**Crystals of two elements: density of states near the Fermi level and density**

Here are 17 crystals of two elements, each with its density of states near the Fermi level and density. None of these numbers is measured. They come from LDA calculations that I ran in Quantum ESPRESSO 7.5.

| crystal | DOS within 0.2 eV of the Fermi level (states/eV per atom) | density (g/cm³) |
|---|---|---|
| MnNi (CsCl type) | 0.92 | 8.3 |
| CoO (rock salt) | 1.86 | 7.3 |
| AlP (WC type) | 0.32 | 3.0 |
| Al3Pt2 (P-3m1) | 0.17 | 10.1 |
| MgCd (Pmma) | 0.28 | 5.8 |
| CuN2 (fluorite) | 0.31 | 5.9 |
| TaW (Fd-3m) | 0.66 | 18.8 |
| TiAs (rock salt) | 0.73 | 6.2 |
| ZnAg3 (C2/m) | 0.25 | 10.5 |
| Ti3Sn (Pm-3n) | 1.61 | 6.5 |
| InAg (WC type) | 0.27 | 9.7 |
| HgTe (rock salt) | 0.54 | 10.4 |
| Al2Pt (P4/mmm) | 0.42 | 8.1 |
| PdSb (NiAs type) | 0.43 | 9.6 |
| GaNi (CsCl type) | 0.41 | 9.3 |
| NbS2 (P6_3/mmc) | 0.85 | 4.7 |
| HfH2 (fluorite) | 0.40 | 12.0 |

The densities of states near the Fermi level range from 0.17 states/eV per atom for Al3Pt2 up to 1.86 states/eV per atom for CoO. There is no obvious pattern connecting the density of states near the Fermi level with the density in this set. Measured volumes are usually slightly larger than those from LDA, so the densities from LDA are slightly too high.